## Calculated density and volume per atom of crystals of the WC type

For 14 crystals of the WC type, I computed the density and volume per atom with the unnamed code at the LDA level, and the results are collected in the following table. The mean atomic mass is fixed by the formula of each crystal and is therefore not a calculated result.

| crystal | mean atomic mass (u) | density (g/cm³) | volume per atom (Å³) |
|---|---|---|---|
| SrCa | 63.85 | 2.45 | 43.27 |
| YSc | 66.93 | 4.25 | 26.17 |
| ScZr | 68.09 | 5.13 | 22.03 |
| YTe | 108.25 | 6.50 | 27.65 |
| LiRh | 54.92 | 7.30 | 12.49 |
| CuO | 39.77 | 7.45 | 8.86 |
| PbS | 119.63 | 7.93 | 25.05 |
| GdN | 85.63 | 9.69 | 14.67 |
| NaPt | 109.04 | 11.46 | 15.80 |
| AgRh | 105.39 | 11.98 | 14.60 |
| TaN | 97.48 | 15.52 | 10.43 |
| WC | 97.93 | 16.05 | 10.13 |
| OsMo | 143.09 | 16.57 | 14.34 |
| IrRu | 146.64 | 17.49 | 13.92 |

The density ranges from 2.45 g/cm³ for SrCa to 17.49 g/cm³ for IrRu. As a tendency, the mean atomic mass and the density rise together: the crystals whose mean atomic mass is higher are mostly those whose density is higher. YTe does not fit this tendency: its mean atomic mass is higher than that of GdN (108.25 u against 85.63 u), yet its density is lower (6.50 g/cm³ against 9.69 g/cm³). Density is mean atomic mass over volume per atom, so the heavier atoms of YTe are outweighed by its volume per atom of 27.65 Å³, compared with 14.67 Å³ for GdN. This makes YTe the less dense crystal.